### Maximum gap near the Fermi level, substitution energy and change in volume per atom of fluorine-doped crystals

Listed here are 8 fluorine-doped crystals together with their maximum gap near the Fermi level, substitution energy and change in volume per atom. The calculations used r2SCAN as implemented in the unnamed plane-wave code.

| crystal | crystal structure | defect | max. gap near the Fermi level (eV) | substitution energy (eV) | change in volume (%) |
|---|---|---|---|---|---|
| BaTiO3 | R3m | F-doped, cell of 35 atoms | 2.3 | -0.6 | -1.215 |
| WO3 | P-42_1m | F-doped, cell of 32 atoms | 1.2 | -0.8 | -0.307 |
| La2O3 | P6/mmm | F-doped, cell of 30 atoms | 2.0 | -0.5 | 0.152 |
| BN | wurtzite | F-doped, cell of 72 atoms | 3.2 | 7.0 | 1.424 |
| GaN | zinc blende | F-doped, cell of 32 atoms | 1.4 | 0.4 | 1.642 |
| InHO2 | Pmn2_1 | F-doped, cell of 32 atoms | 2.3 | 0.1 | 2.824 |
| CuPN2 | I-42d | F-doped, cell of 32 atoms | 1.7 | 0.2 | 3.064 |
| GeO2 | P4_2/mnm | F-doped, cell of 24 atoms | 1.9 | 1.4 | 3.870 |

On the whole, change in volume per atom follows substitution energy: where the substitution energy is higher, the change in volume per atom tends to be larger. F-doped BN and F-doped CuPN2 go against this: F-doped BN has the higher substitution energy of the two (7.0 eV against 0.2 eV), yet its change in volume per atom is smaller, 1.424 % against 3.064 %.

For the 5 entries that contain oxygen, the mean substitution energy comes to -0.1 eV, while the rest come to 2.5 eV. Of all entries, F-doped BN has the highest substitution energy (7.0 eV) and F-doped WO3 the lowest (-0.8 eV). Each defect is neutral, and atoms added or removed are exchanged with the pure elements.